### Table of outward shift of the neighbours, maximum shift of a host atom and density of states near the Fermi level for barium vacancies in crystals that contain oxygen

Below you find the outward shift of the neighbours, maximum shift of a host atom and density of states near the Fermi level of 6 barium vacancies in crystals that contain oxygen. None of these values were measured. They were calculated with r2SCAN in VASP 6.6.1.

| crystal | crystal structure | defect | mean outward shift of neighbours (Å) | max. shift of a host atom (Å) | DOS within 0.4 eV of the Fermi level (states/eV per atom) |
|---|---|---|---|---|---|
| BaCoO3 | P6_3/mmc | Ba vacancy, cell of 29 atoms | 0.06 | 0.085 | 0.32 |
| Ba3HfPb2O9 | P4/mmm | Ba vacancy (site 1 of 2), cell of 29 atoms | 0.10 | 0.201 | 0.66 |
| BaYCo2O5 | P4/mmm | Ba vacancy, cell of 35 atoms | 0.06 | 0.082 | 0.42 |
| Ba3Sc2HfO9 | P-3m1 | Ba vacancy (site 1 of 2), cell of 29 atoms | 0.05 | 0.118 | 0.94 |
| BaMoO3 | cubic perovskite | Ba vacancy, cell of 34 atoms | 0.02 | 0.052 | 0.36 |
| Ba2LiOsO6 | Fm-3m | Ba vacancy, cell of 39 atoms | 0.04 | 0.057 | 0.43 |

Let us start with the outward shift of the neighbours. The Ba vacancy in Ba3HfPb2O9 has the largest outward shift of the neighbours in the table, at 0.10 Å. The Ba vacancy in BaMoO3 has the smallest, at 0.02 Å. The maximum shift of a host atom and the outward shift of the neighbours tend to move together. Where the maximum shift of a host atom is larger, the outward shift of the neighbours is usually larger too. A few crystals may not follow this. Not every crystal follows this trend. Compare the Ba vacancy in Ba3Sc2HfO9 with the Ba vacancy in BaYCo2O5. The Ba vacancy in Ba3Sc2HfO9 has the larger maximum shift of a host atom of the two, 0.118 Å against 0.082 Å. Yet its outward shift of the neighbours is smaller, 0.05 Å against 0.06 Å.